This table holds calculated density, volume per atom and band gap for 8 crystals that contain oxygen. The method was PBE, run in VASP. Mean atomic mass depends only on the formula. It is not a result of the calculations. With PBE, calculated band gaps tend to be too small.

| crystal | structure | density (g/cm³) | volume per atom (Å³) | band gap (eV) | mean atomic mass (u) |
|---|---|---|---|---|---|
| AlGaO3 | R32 | 5.1 | 9.4 | 3.75 | 28.9 |
| Mg2CdO3 | P-3m1 | 5.3 | 10.9 | 1.93 | 34.8 |
| Si2GeO6 | C2 | 3.0 | 13.6 | 4.55 | 25.0 |
| YMg2O2 | P-3m1 | 4.0 | 14.1 | 0.00 | 33.9 |
| Li2AlO | Cmmm | 1.6 | 14.9 | 0.00 | 14.2 |
| Si2O | I4/mmm | 2.5 | 15.8 | 0.00 | 24.1 |
| MgSi4O8 | P-6m2 | 2.1 | 16.2 | 1.40 | 20.4 |
| Sr4Ta2O | P4/nmm | 5.8 | 30.0 | 0.00 | 104.1 |

The band gap tends to fall as the volume per atom rises. It is mostly smaller where the volume per atom is larger. MgSi4O8 and YMg2O2 break the tendency. With 16.2 Å³, the volume per atom of MgSi4O8 is larger than the 14.1 Å³ of YMg2O2. Its band gap, 1.40 eV, is larger than the 0.00 eV of YMg2O2.